The following values of change in volume per atom and distance to the site's neighbours were obtained by calculation for 12 point defects in crystals that contain strontium. All calculations used MACE-MPA-0 as implemented in MACE 0.3.16.

| crystal | crystal structure | defect | change in volume (%) | mean distance to neighbours (Å) |
|---|---|---|---|---|
| SrSnO3 | cubic perovskite | Bi-doped, cell of 40 atoms | 2.33 | 2.1272 |
| Sr3MnN3 | P6_3/m | P-doped, cell of 28 atoms | 5.06 | 2.2154 |
| Sr2RuO4 | I4/mmm | 5% Cl | 4.42 | 2.3101 |
| SrTi2PbO6 | P4mm | 8.33% Cl | 14.34 | 2.3772 |
| SrCu2As2 | I4/mmm | Au-doped, cell of 25 atoms | 1.89 | 2.6355 |
| SrLi4Se2Br2 | P4/mmm | Te-doped, cell of 36 atoms | 1.38 | 2.6613 |
| SrIr2 | cubic Laves | 25% Ru | 0.15 | 2.7203 |
| Sr2N | R-3m | 14.3% B | 3.54 | 2.7879 |
| SrS | rock salt | Se-doped, cell of 54 atoms | 0.46 | 3.0857 |
| SrIn2P2 | P6_3/mmc | Ba-doped, cell of 30 atoms | 1.19 | 3.1490 |
| SrPd5 | P6/mmm | 25% La | -0.10 | 3.3820 |
| BaSr | CsCl type | Na-doped, cell of 32 atoms | -1.00 | 4.1094 |

As a tendency, the crystals whose distance to the site's neighbours is larger show a smaller change in volume per atom. SrTi2PbO6 with 8.33% Cl and Bi-doped SrSnO3 do not follow the tendency. The distance to the site's neighbours is 2.3772 Å for SrTi2PbO6 with 8.33% Cl and 2.1272 Å for Bi-doped SrSnO3, so larger for SrTi2PbO6 with 8.33% Cl, while the change in volume per atom of SrTi2PbO6 with 8.33% Cl (14.34 %) is larger than that of Bi-doped SrSnO3 (2.33 %). Of all entries, Na-doped BaSr has the largest distance to the site's neighbours (4.1094 Å) and Bi-doped SrSnO3 the smallest (2.1272 Å). Averaged over the 3 crystals that contain oxygen, the distance to the site's neighbours is 2.2715 Å, against 2.9718 Å for the remaining crystals.